Computed formation energy and density, crystals of three elements

Calculated values of formation energy and density follow for 8 crystals of three elements. Method: PBEsol. Program: GPAW 26.7.0.

| crystal | structure | formation energy (eV/atom) | density (g/cm³) |
|---|---|---|---|
| MgZn3S4 | Cm | -0.964 | 3.609 |
| Co2NiSi6 | P-3m1 | -0.557 | 5.018 |
| BaBrF | P4/nmm | -3.196 | 5.290 |
| TiAlNi2 | Heusler | -0.639 | 6.438 |
| LiHgTe | Pnma | -0.449 | 7.944 |
| Co3Ge2Se2 | R-3m | -0.162 | 7.970 |
| Y2ScTl9 | P-3m1 | -0.280 | 11.480 |
| PdWSi | Cm | -0.159 | 12.334 |

Of the crystals listed, PdWSi has the highest formation energy (-0.159 eV/atom). The lowest belongs to BaBrF (-3.196 eV/atom). The formation energy and the density broadly rise together in this table. Not every pair follows the tendency. MgZn3S4 has a higher formation energy than BaBrF (-0.964 eV/atom and -3.196 eV/atom), but its density is lower (3.609 g/cm³ and 5.290 g/cm³). The formation energy hardly differs between Co3Ge2Se2 and PdWSi, -0.162 eV/atom and -0.159 eV/atom. Their density does: 7.970 g/cm³ and 12.334 g/cm³.